### Calculated maximum zone-centre phonon frequency without LO shift, minimum optical phonon frequency and lattice parameter a for crystals with the Heusler structure

For 13 crystals with the Heusler structure we calculated the maximum zone-centre phonon frequency without LO shift, minimum optical phonon frequency and lattice parameter a with PET-OMAD-S in UPET 0.3.1, and the table collects the results. The column with the mean atomic mass needs no calculation at all. You can read it off the formula.

```
crystal  max. phonon at Γ, no LO shift (cm⁻¹)  min. optical phonon at Γ (cm⁻¹)   a (Å)  mean atomic mass (u)
NaSrHg2                                 147.8                             44.7  7.5994                 127.9
YPt2Sn                                  173.6                             35.7  6.7259                 149.4
LuPd2Pb                                 110.6                             68.7  6.7209                 148.8
LiCdAg2                                 311.9                             94.3  6.4669                  83.8
TiNbAl2                                 331.0                            170.8  6.3618                  48.7
Ti2NiMo                                 256.6                            204.7  6.0796                  62.6
TiZnIr2                                 246.5                            165.5  6.0514                 124.4
NbAlCu2                                 258.3                            140.8  6.0410                  61.7
ZrGaNi2                                 221.7                            102.1  6.0332                  69.6
Ga2CuIr                                 183.6                             73.5  6.0101                  98.8
LiAl2Ir                                 433.3                            204.1  5.9901                  63.3
LiGa2Rh                                 387.1                            161.6  5.9840                  62.3
AlCu2Pt                                 256.8                            165.4  5.9150                  87.3
```

- Roughly speaking, the crystals with the higher maximum zone-centre phonon frequency without LO shift are the ones with the lower mean atomic mass, though there are exceptions.
- Not every pair fits. For LiCdAg2 the maximum zone-centre phonon frequency without LO shift is 311.9 cm⁻¹ and for Ti2NiMo it is 256.6 cm⁻¹, so LiCdAg2 is ahead there. Its mean atomic mass, however, is higher: 83.8 u for LiCdAg2, 62.6 u for Ti2NiMo.
- Look also at LiAl2Ir and NbAlCu2. Here LiAl2Ir has the higher maximum zone-centre phonon frequency without LO shift, 433.3 cm⁻¹ against 258.3 cm⁻¹, while its mean atomic mass, at 63.3 u, is higher than that of NbAlCu2, which is 61.7 u.
- The maximum zone-centre phonon frequency without LO shift spans from 110.6 cm⁻¹ for LuPd2Pb up to 433.3 cm⁻¹ for LiAl2Ir.
- A quick split helps here: the 3 crystals that contain lithium come to 377.4 cm⁻¹ in mean maximum zone-centre phonon frequency without LO shift, the others to 218.7 cm⁻¹.